With UPET, the density, lattice parameter b and lattice parameter a were computed at the PET-OMat-S level for 20 crystals of space group C222 that contain oxygen, which are collected in the following table. The mean atomic mass listed in the table follows from the formula of each crystal rather than from the computed results.

```
crystal,density (g/cm³),b (Å),a (Å),mean atomic mass (u)
ZrTi3O8,4.04,10.018,5.4541,30.2
Hf3VO8,7.32,10.356,5.5872,59.5
ZrSi2O6,2.58,9.991,5.1848,27.0
HfSi2O6,3.54,9.908,5.2031,36.7
Hf2TiVO8,6.26,10.128,5.5249,48.6
TiSi2O6,2.30,9.505,5.1768,22.2
HfTiV2O8,5.17,9.947,5.4239,38.0
Sn2CO6,3.80,9.129,5.4422,38.4
HfNb2O6,3.47,10.808,5.9767,51.1
TiSi3O8,3.77,8.861,5.0783,21.7
Si2GeO6,2.79,9.095,5.1655,25.0
Si2SnO6,3.03,9.591,5.2391,30.1
Hf3TiO8,7.27,10.398,5.5887,59.3
HfV2MoO8,5.52,9.913,5.5352,42.0
WGe2O6,3.83,11.798,5.6611,47.2
ZrGe2O6,3.10,10.331,5.4774,36.9
ZrHfMo2O8,5.85,10.477,5.6529,49.1
TaNb3O8,6.51,8.963,5.7749,49.0
ZrGe3O8,5.13,9.703,5.3905,36.4
TiGe2O6,2.94,9.837,5.4398,32.1
```

Among the listed crystals, the lattice parameter b of WGe2O6 is largest and that of TiSi3O8 is smallest, with 11.798 Å and 8.861 Å respectively. The lattice parameter a and the lattice parameter b largely increase together: the larger the lattice parameter b, the larger the lattice parameter a in most cases. One deviation is found for ZrSi2O6 and TaNb3O8. The lattice parameter b is 9.991 Å for ZrSi2O6 and 8.963 Å for TaNb3O8, while the lattice parameter a is 5.1848 Å and 5.7749 Å, so the lattice parameter a of ZrSi2O6 is smaller despite its larger lattice parameter b. A further exception is found for HfSi2O6 and Sn2CO6: the lattice parameter b of HfSi2O6 is larger (9.908 Å against 9.129 Å), yet its lattice parameter a is smaller (5.2031 Å against 5.4422 Å). Averaged over the 6 crystals that contain silicon, the lattice parameter b is 9.492 Å. For the other crystals the average is 10.129 Å. When one element is exchanged for the next heavier member of its group, as in TiSi2O6 9.505 Å, ZrSi2O6 9.991 Å, HfSi2O6 9.908 Å, the lattice parameter b increases at some steps and decreases at others.